### Computed lattice parameter a and density across crystals of space group I422

The following table gathers 6 crystals of space group I422, together with their lattice parameter a and density as calculated at the SevenNet-l3i5 level in SevenNet. The column with the mean atomic mass is derived from the formula and does not come from the calculations.

```
crystal     a (Å)  mean atomic mass (u)  density (g/cm³)
KLiSn4Cl10  7.958                    55              3.2
Al4CuRu     5.938                    45              4.8
MnFeGe4     5.871                    67              7.6
Al4CuRh     5.940                    46              5.0
Al4CuPt     6.047                    61              6.5
TiFeSb4     6.598                    98              8.1
```

The lattice parameter a and the density do not appear to be related in any clear way for these crystals.